The table lists the mean nearest-neighbour distance, density, lattice parameter c and band gap of 11 crystals with the rutile structure, calculated with LDA in GPAW.

| crystal | mean nearest-neighbour distance (Å) | density (g/cm³) | c (Å) | band gap (eV) |
|---|---|---|---|---|
| MgF2 | 1.952 | 3.3 | 3.01 | 7.064 |
| SiO2 | 1.763 | 4.3 | 2.68 | 5.571 |
| Li2O | 1.882 | 1.8 | 3.05 | 3.423 |
| MgH2 | 1.905 | 1.5 | 2.97 | 3.406 |
| CeO2 | 2.226 | 6.3 | 3.60 | 2.165 |
| Na2O | 2.240 | 2.2 | 3.57 | 1.146 |
| SiS2 | 2.229 | 3.0 | 3.33 | 0.000 |
| SiSe2 | 2.403 | 5.0 | 3.58 | 0.000 |
| OsO2 | 1.918 | 12.2 | 3.14 | 0.000 |
| WO2 | 1.944 | 11.2 | 2.65 | 0.000 |
| AuO2 | 2.011 | 10.8 | 3.40 | 0.000 |

A larger lattice parameter c mostly goes with a larger mean nearest-neighbour distance in this table. Against this tendency, Li2O has a larger lattice parameter c than WO2 (3.05 Å against 2.65 Å) and still a smaller mean nearest-neighbour distance (1.882 Å against 1.944 Å).

Of all the crystals listed, CeO2 has the largest lattice parameter c (3.60 Å) and WO2 the smallest (2.65 Å). For SiO2 2.68 Å, SiS2 3.33 Å, SiSe2 3.58 Å, where a single element moves down its group, the lattice parameter c rises every time. LDA usually gives volumes slightly smaller than measured, and so densities slightly too high.